**Crystals of space group Fm-3m that contain fluorine: band gap, volume per atom and density**

Ran 7 crystals of space group Fm-3m that contain fluorine in the unnamed plane-wave code with r2SCAN+SOC. The table lists the resulting band gap, volume per atom and density. Mean atomic mass here is a formula value, not an output of the runs.

```json
[
  {"crystal": "AsF3", "band gap (eV)": 2.7, "volume per atom (Å³)": 9.730, "mean atomic mass (u)": 33, "density (g/cm³)": 5.628},
  {"crystal": "YF3", "band gap (eV)": 6.5, "volume per atom (Å³)": 10.541, "mean atomic mass (u)": 36, "density (g/cm³)": 5.746},
  {"crystal": "SbF3", "band gap (eV)": 4.0, "volume per atom (Å³)": 11.131, "mean atomic mass (u)": 45, "density (g/cm³)": 6.667},
  {"crystal": "BiF3", "band gap (eV)": 3.9, "volume per atom (Å³)": 11.656, "mean atomic mass (u)": 66, "density (g/cm³)": 9.473},
  {"crystal": "LaF3", "band gap (eV)": 5.8, "volume per atom (Å³)": 12.306, "mean atomic mass (u)": 49, "density (g/cm³)": 6.609},
  {"crystal": "SrGeF6", "band gap (eV)": 7.3, "volume per atom (Å³)": 18.595, "mean atomic mass (u)": 34, "density (g/cm³)": 3.061},
  {"crystal": "Cs2PtF6", "band gap (eV)": 3.0, "volume per atom (Å³)": 20.504, "mean atomic mass (u)": 64, "density (g/cm³)": 5.173}
]
```

Largest value of band gap is for SrGeF6 (7.3 eV). Smallest is for AsF3 (2.7 eV). Checked band gap against volume per atom. No clear relation in this set.